### Poisson's ratio, transverse speed of sound, mean nearest-neighbour distance and bulk modulus of crystals that contain nickel

The table lists Poisson's ratio, transverse speed of sound, mean nearest-neighbour distance and bulk modulus for 15 crystals that contain nickel. All values were calculated with MACE-MPA-0 in MACE.

| crystal | structure | Poisson's ratio | transverse speed of sound (km/s) | mean nearest-neighbour distance (Å) | bulk modulus (GPa) |
|---|---|---|---|---|---|
| V2CoNiSi2 | P-4m2 | 0.331 | 3.6 | 2.3438 | 185.2 |
| NiIr3Si8 | Pmmm | 0.408 | 2.1 | 2.4136 | 178.1 |
| Ni4BiAs3 | Pmm2 | 0.351 | 2.1 | 2.4642 | 117.8 |
| CoNi2Ge6 | Immm | 0.354 | 2.3 | 2.4702 | 119.8 |
| Co6NiPt | Pmm2 | 0.305 | 2.9 | 2.4731 | 208.1 |
| YCoNi4 | Cmmm | 0.292 | 3.0 | 2.4798 | 144.3 |
| AlNiCu | Imma | 0.334 | 2.8 | 2.4848 | 138.9 |
| FeCoNi2 | P4/mmm | 0.288 | 3.4 | 2.4886 | 198.9 |
| Fe3Co2Ni6Pt | Pm | 0.305 | 2.9 | 2.4906 | 191.9 |
| Al4Ni2RhIr | Pmm2 | 0.322 | 3.1 | 2.5147 | 194.8 |
| Ni5Sn | R32 | 0.339 | 2.6 | 2.5353 | 171.6 |
| FeNiSb | P-62m | 0.407 | 1.6 | 2.5407 | 113.5 |
| Fe3NiPdPt | Amm2 | 0.315 | 2.6 | 2.6155 | 177.0 |
| In3Ni2Au | Cmmm | 0.310 | 2.0 | 2.6900 | 87.6 |
| CoNiSn8 | C222 | 0.334 | 1.7 | 2.7014 | 61.8 |

There is a tendency here. Crystals with a higher transverse speed of sound usually have a higher bulk modulus. An example that breaks the trend is V2CoNiSi2, whose transverse speed of sound of 3.6 km/s is higher than the 2.9 km/s of Co6NiPt, but whose bulk modulus of 185.2 GPa is lower than the 208.1 GPa of Co6NiPt. Crystals that contain platinum number 3. On average their bulk modulus is 192.3 GPa. For the remaining crystals it is 142.7 GPa. The highest bulk modulus is that of Co6NiPt, at 208.1 GPa. The lowest bulk modulus is that of CoNiSn8, at 61.8 GPa. These calculations do not show whether all of these crystals can be made. Some exist only on paper.